## Calculated mean nearest-neighbour distance, effective electron mass and band gap for crystals that contain potassium

For 13 crystals that contain potassium, the table reports the mean nearest-neighbour distance, effective electron mass and band gap. These are calculated values: Quantum ESPRESSO 7.5 was used with PBE throughout. The column with the mean atomic mass is derived from the formula of each crystal rather than calculated.

| crystal | structure | mean atomic mass (u) | mean nearest-neighbour distance (Å) | electron mass (mₑ) | band gap (eV) |
|---|---|---|---|---|---|
| K2PH4N | Pm | 15.90 | 1.6329 | 0.436 | 2.1 |
| KNO3 | R3m | 20.22 | 1.5824 | 2.580 | 3.0 |
| KNaP2O6 | R3 | 22.00 | 1.8559 | 0.499 | 4.5 |
| K2MgZnF6 | Fm-3m | 28.19 | 2.1963 | 0.527 | 5.5 |
| K4H3Br | Pm-3m | 29.91 | 3.0805 | 0.553 | 3.2 |
| KCa4AsO3 | P-6m2 | 35.81 | 2.3826 | 0.386 | 1.3 |
| KAsO2 | R-3m | 36.50 | 2.3609 | 0.371 | 0.5 |
| KTi2BiO6 | Fm-3m | 43.98 | 2.1229 | 0.295 | 1.4 |
| K6IBrO2 | P4/mmm | 47.34 | 2.8630 | 0.342 | 1.0 |
| KAuF4 | I4/mcm | 52.01 | 2.0974 | 3.316 | 2.4 |
| KNaBi2O6 | R3 | 57.60 | 2.2155 | 0.420 | 1.1 |
| CsKAgSbCl6 | F-43m | 61.43 | 2.9024 | 0.355 | 1.3 |
| K3AuO | Pm-3m | 66.05 | 2.8761 | 0.360 | 0.6 |

There is a tendency, with some exceptions, for the band gap to be larger in crystals where the effective electron mass is larger. Compare KAsO2 with KTi2BiO6. Although KAsO2 has the larger effective electron mass (0.371 mₑ, against 0.295 mₑ for KTi2BiO6), its band gap of 0.5 eV is smaller than the 1.4 eV of KTi2BiO6. K2MgZnF6 has the largest band gap in this set, 5.5 eV, while KAsO2 has the smallest, 0.5 eV.